Calculations with PBE+D3(BJ) in VASP gave the energy above the bulk and minimum direct gap of the 9 sheets that contain zirconium listed here.

| crystal | form | energy above the bulk (J/m²) | minimum direct gap (eV) |
|---|---|---|---|
| Zr3HfSe8 | 3 layers | 0.460 | 0.25 |
| ZrHf2Se6 | 4 layers | 0.451 | 1.16 |
| ZrHfSe6 | single layer | 0.437 | 0.52 |
| ZrTiS6 | single layer | 0.429 | 0.60 |
| ZrHfS6 | single layer | 0.406 | 1.13 |
| ZrAsBr | single layer | 0.399 | 1.77 |
| ZrHfI2N2 | single layer | 0.357 | 1.97 |
| ZrPCl | single layer | 0.355 | 2.07 |
| ZrCl2 | 5 layers | 0.328 | 1.45 |

The highest energy above the bulk was calculated for Zr3HfSe8, at 0.460 J/m², and the lowest energy above the bulk for ZrCl2, at 0.328 J/m². Crystals with a larger minimum direct gap tended to have a lower energy above the bulk. Compared with ZrTiS6, ZrHf2Se6 had a larger minimum direct gap, 1.16 eV against 0.60 eV, but a higher energy above the bulk, 0.451 J/m² against 0.429 J/m², contrary to the tendency. The 3 crystals that contain selenium had a mean energy above the bulk of 0.449 J/m², the others a mean of 0.379 J/m².